**Calculated values of mean nearest-neighbour distance and band gap for crystals that contain gallium**

We calculated the mean nearest-neighbour distance and band gap of 8 crystals that contain gallium with LDA, using VASP, and collect the results in the table below. The mean atomic mass is determined by the composition and is therefore not an outcome of the calculations.

```
crystal           mean nearest-neighbour distance (Å)  band gap (eV)  mean atomic mass (u)
GaIn2Sb3 (P3m1)                                  2.71            0.0                   111
GaInSb2 (Cm)                                     2.68            0.0                   107
Ga2Cu2Se3S (C2)                                  2.30            0.4                    67
LaGaO3 (R-3c)                                    2.04            4.0                    51
Ga5InN6 (P-3m1)                                  2.12            0.5                    46
AlGa2AsN2 (P3m1)                                 2.00            0.0                    45
AlGa2P3 (Imm2)                                   2.34            1.4                    43
GaCo2CuO4 (C2/m)                                 1.88            0.0                    39
```

Of all entries, the mean nearest-neighbour distance is largest for GaIn2Sb3, at 2.71 Å, and smallest for GaCo2CuO4, at 1.88 Å. A larger mean nearest-neighbour distance is, for most of the crystals, accompanied by a higher mean atomic mass. This trend is not without exceptions. AlGa2P3 has a larger mean nearest-neighbour distance than LaGaO3 (2.34 Å against 2.04 Å), yet its mean atomic mass is lower (43 u against 51 u).